What follows is a table of 10 crystals that contain magnesium together with their band gap, volume per atom and formation energy. The values are not measured but calculated, using LDA as implemented in CP2K 2026.2. Unlike the other columns, the mean atomic mass requires no calculation of this kind, since it is fixed by the formula alone.

```
crystal               mean atomic mass (u)  band gap (eV)  volume per atom (Å³)  formation energy (eV/atom)
Mg4P2Se (P4/mmm)                     34.02           0.00                  21.2                       -0.46
MgTiGe2Te5 (P3m1)                    95.05           0.00                  26.3                       -0.35
MgZn (CsCl type)                     44.84           0.00                  17.1                       -0.02
Mg2Ni (antifluorite)                 35.77           0.00                  18.4                        0.19
MgGaCu2 (I-4m2)                      55.28           0.00                  13.5                       -0.06
Mg4SbNCl2 (I-4m2)                    37.99           0.41                  19.2                       -0.93
Mg2Cd3O5 (Cm)                        46.58           0.53                  14.0                       -1.73
MgCdHgS3 (P3m1)                      72.25           0.56                  23.9                       -0.79
MgZn3S4 (R3m)                        43.59           2.12                  19.6                       -1.05
Mg2SnO4 (spinel)                     33.05           2.44                  11.0                       -2.43
```

A tendency can be seen between the two properties, in that a higher formation energy usually comes with a smaller band gap. Compare MgCdHgS3 and Mg4SbNCl2. Although the formation energy of MgCdHgS3 is higher (-0.79 eV/atom against -0.93 eV/atom), its band gap (0.56 eV) is larger than the 0.41 eV of Mg4SbNCl2.

It should be kept in mind that such calculations say nothing about whether every one of these crystals can be made. Some exist only on paper.